# Elastic constant C12, shear modulus and elastic constant C44 of crystals that contain ruthenium

Calculated values (PET-OMat-S, UPET) of the elastic constant C12, shear modulus and elastic constant C44 are listed for 11 crystals that contain ruthenium.

| crystal | C12 (GPa) | shear modulus (GPa) | C44 (GPa) |
|---|---|---|---|
| Al8Pt7Ru (Pm-3m) | 181.40 | 35.0 | 82 |
| RuW7 (P-4m2) | 151.92 | 109.0 | 82 |
| TiNbAl2Ru4 (P4/mmm) | 150.21 | 97.5 | 95 |
| Al6CoPtRu4 (P4/mmm) | 144.63 | 95.1 | 108 |
| TiRu2Mo (P4/mmm) | 134.91 | 105.9 | 121 |
| RuPbO3 (cubic perovskite) | 133.63 | 51.4 | 55 |
| Mn3Ru3AsP2 (P-6) | 124.89 | 76.0 | 79 |
| K2RuMoO6 (P4/mmm) | 97.72 | 100.2 | 88 |
| LiIn2Ru (Heusler) | 79.23 | 36.9 | 63 |
| NbRuMo2O10 (P4mm) | 66.75 | 52.0 | 44 |
| Fe2NiRu2 (I4mm) | 32.04 | 62.9 | 74 |

The highest shear modulus belongs to RuW7, at 109.0 GPa. The lowest belongs to Al8Pt7Ru, at 35.0 GPa. Shear modulus and elastic constant C44 mostly rise together: a higher shear modulus usually means a higher elastic constant C44. An exception: the shear modulus of RuW7 is higher than that of Al6CoPtRu4 (109.0 GPa against 95.1 GPa), but its elastic constant C44 is lower (82 GPa against 108 GPa).